Table of calculated gap between filled and empty levels and maximum atomic spin moment: point defects in crystals that contain nitrogen

The gap between filled and empty levels and maximum atomic spin moment of 7 point defects in crystals that contain nitrogen are listed in the table below. All values were calculated with optB86b-vdW in VASP. Prior to these calculations, the structures were relaxed with PBE.

| crystal | crystal structure | defect | gap between filled and empty levels (eV) | max. spin moment of an atom (μB) |
|---|---|---|---|---|
| Si3Ge3N8 | P-6 | C-doped, cell of 28 atoms | 0.468 | 0.36 |
| Si2GeN4 | P2_1/m | 6.25% C | 0.339 | 0.35 |
| Si3N4 | P6_3/m | C-doped, cell of 28 atoms | 0.270 | 0.35 |
| ScIn2N3 | Cmc2_1 | In vacancy (site 1 of 2), cell of 23 atoms | 0.041 | 0.52 |
| Ge3N4 | I-43d | Ge vacancy, cell of 27 atoms | 0.040 | 0.48 |
| SiGe5N8 | Pm | Ge vacancy (site 4 of 5), cell of 41 atoms | 0.000 | 0.67 |
| Al2InN3 | Cmc2_1 | 16.7% C | 0.000 | 0.28 |

Within this set, the gap between filled and empty levels cannot be inferred from the maximum atomic spin moment, as no clear trend connects the two. When the table is divided into the 4 crystals that contain silicon and the others, mean gaps between filled and empty levels of 0.269 eV and 0.027 eV are found, respectively.